**Net spin moments per atom of crystals that contain oxygen**

For 9 crystals that contain oxygen, the net spin moments per atom given below were calculated with r2SCAN, using VASP. These calculations used structures relaxed in advance with PBE. Values of the mean atomic mass were not calculated but follow from the composition stated in the formula.

| crystal | structure | mean atomic mass (u) | net moment per atom (μB) |
|---|---|---|---|
| SmTiSO2 | P4/mmm | 52.46 | 1.2 |
| AlCo2O4 | spinel | 29.83 | 1.0 |
| VFeO4 | Cmcm | 28.46 | 0.8 |
| BaSr2CdFe2O6 | Cm | 52.72 | 0.6 |
| FeIrBi2O6 | P4mm | 76.20 | 0.5 |
| Li2CuO2 | Immm | 21.88 | 0.2 |
| YTiO3 | R3c | 36.95 | 0.2 |
| GaCuO2 | P3m1 | 41.32 | 0.1 |
| Sr2MnHgO4 | P4/mmm | 61.85 | 0.0 |

SmTiSO2 has the largest net spin moment per atom in the table, 1.2 μB. The smallest value, 0.0 μB, belongs to Sr2MnHgO4. No clear relation between the net spin moment per atom and the mean atomic mass is apparent in the table.